Crystals of space group Pm: minimum direct gap and effective hole mass

This file holds minimum direct gap and effective hole mass for 7 crystals of space group Pm. The values come from GLLB-SC calculations run in GPAW. Structure relaxation was done with r2SCAN+rVV10 prior to the calculations listed here. Unlike the other values, the mean atomic mass does not come from the calculations. It is fixed by the formula.

| crystal | minimum direct gap (eV) | mean atomic mass (u) | hole mass (mₑ) |
|---|---|---|---|
| Ge3SnTeSe3 | 1.1 | 87.64 | 0.44 |
| GeSnSeS | 1.5 | 75.59 | 0.51 |
| Ge2Sn2Te3Se | 0.9 | 105.56 | 0.35 |
| Ge3PbSe4 | 1.6 | 92.62 | 0.50 |
| Ge4Te3S | 0.4 | 88.17 | 0.12 |
| Ge4Se3S | 1.6 | 69.94 | 1.25 |
| Sn4Se3S | 1.4 | 92.98 | 0.39 |

The effective hole mass is largest for Ge4Se3S and smallest for Ge4Te3S. The values are 1.25 mₑ and 0.12 mₑ. Crystals with a larger minimum direct gap mostly have a larger effective hole mass as well. There are exceptions. Compare Ge3PbSe4 and GeSnSeS. Ge3PbSe4 has the larger minimum direct gap, 1.6 eV against 1.5 eV. But its effective hole mass is smaller, 0.50 mₑ against 0.51 mₑ. Of the crystals listed, 3 contain tellurium. On average their effective hole mass is 0.30 mₑ. The other crystals average 0.66 mₑ. These calculations do not show whether all of these crystals can be made. Some exist only on paper.